## Calculated density and volume per atom for crystals of two elements

Here are density and volume per atom for 7 crystals of two elements. None of these are measured. They were calculated with PBE in VASP. The mean atomic mass is not a calculated result. It follows from the formula. The volumes here come from PBE. They are usually slightly too large, so the densities are slightly too low.

```
crystal,structure,density (g/cm³),mean atomic mass (u),volume per atom (Å³)
Sb3As2,R-3c,5.9,103,29.0
BaMo2,F-43m,7.4,110,24.5
Be3Te4,R-3m,5.4,77,23.7
Sn2F,CdI2 type,6.5,85,21.7
Ge3S,Cu3Au type,5.4,62,19.3
B3I,I4/mmm,4.5,40,14.6
InH3,P6/mmm,5.1,29,9.6
```

There is a tendency here. A higher density mostly means a higher mean atomic mass. The tendency does not hold for Sn2F and Sb3As2. The density is 6.5 g/cm³ for Sn2F and 5.9 g/cm³ for Sb3As2. The mean atomic mass is 85 u for Sn2F and 103 u for Sb3As2, so lower for Sn2F. Density is mean atomic mass divided by volume per atom. Sb3As2 has the heavier atoms, but also the larger volume per atom: 29.0 Å³ against 21.7 Å³ for Sn2F. The volume wins, and Sb3As2 is less dense. BaMo2 has the highest density, at 7.4 g/cm³. B3I has the lowest, at 4.5 g/cm³.